### Calculated minimum direct gaps of crystals of space group C2/m

The values in the table were not taken from experiment but calculated with HSE06 in the unnamed code: they gave the minimum direct gaps of 9 crystals of space group C2/m. Before these calculations, the crystal structures had been relaxed with PBEsol. The mean atomic mass in the table was not a result of the calculations but followed directly from the formula.

```
crystal     minimum direct gap (eV)  mean atomic mass (u)
Sr4TiSnO8                       5.0                    46
ZrHfO4                          6.1                    56
Cs2NaCuO2                       2.5                    64
Zn2As2O7                        4.4                    36
Na2Cu2MoO6                      3.1                    33
Sc6GaN7                         1.9                    31
Sc3GaN4                         2.4                    33
CsNa3S2                         2.9                    44
Sc5GaN6                         1.5                    32
```

Of all entries, ZrHfO4 had the largest minimum direct gap (6.1 eV) and Sc5GaN6 the smallest minimum direct gap (1.5 eV). As a rule, though not without exceptions, the crystals with the higher mean atomic mass were also those with the larger minimum direct gap. One exception was Cs2NaCuO2. Its mean atomic mass of 64 u was higher than the 36 u of Zn2As2O7, but its minimum direct gap of 2.5 eV was smaller than the 4.4 eV of Zn2As2O7. We split the table into the 3 crystals that contain gallium and the others. The mean minimum direct gap was 1.9 eV for the first group and 4.0 eV for the second.